## Density of states near the Fermi level and substitution energy of point defects in crystals that contain potassium

Calculated values only: density of states near the Fermi level and substitution energy of 6 point defects in crystals that contain potassium, obtained with VASP 6.6.1 at the PBEsol level.

| crystal | crystal structure | defect | DOS within 0.4 eV of the Fermi level (states/eV per atom) | substitution energy (eV) |
|---|---|---|---|---|
| RbKWCl6 | F-43m | Mo-doped, cell of 36 atoms | 0.8 | -0.44 |
| K2Ag8Te3Se3 | Pmm2 | Ba-doped, cell of 32 atoms | 0.3 | -1.92 |
| KNb4O5F | P4/mmm | B-doped, cell of 33 atoms | 0.3 | 7.49 |
| KLaTa2O6 | P4/mmm | F-doped, cell of 30 atoms | 0.3 | 1.38 |
| KSrNbPO6 | F-43m | Ta-doped, cell of 40 atoms | 0.4 | 0.00 |
| KB6 | Pm-3m | Se-doped, cell of 28 atoms | 0.1 | -0.14 |

Plotted against each other, substitution energy and density of states near the Fermi level show no clear pattern for these crystals. Defect energies are for neutral defects, with atoms exchanged with the pure elements.